# Calculated band gaps for crystals that contain sulfur

The following table covers 7 crystals that contain sulfur and gives their band gaps as calculated with HSE06+D3(BJ) in VASP. The structures are relaxed with rVV10 first and then used as they are. The formula alone sets the mean atomic mass, so this column is not a calculated result.

| crystal | mean atomic mass (u) | band gap (eV) |
|---|---|---|
| PbS2 (R-3m) | 90 | 0.0 |
| H12C22SN2O2 (P-1) | 9 | 1.6 |
| ZrS2 (R-3m) | 52 | 1.7 |
| ZnHg2S3 (P1) | 94 | 1.8 |
| HgS (P3_221) | 116 | 2.0 |
| ZnS (P6_222) | 49 | 2.5 |
| H5C4SNO4 (P-1) | 11 | 4.7 |

These results do not tie the mean atomic mass to the band gap in any consistent way. H5C4SNO4 tops the table in band gap with 4.7 eV. PbS2 sits at the bottom with 0.0 eV.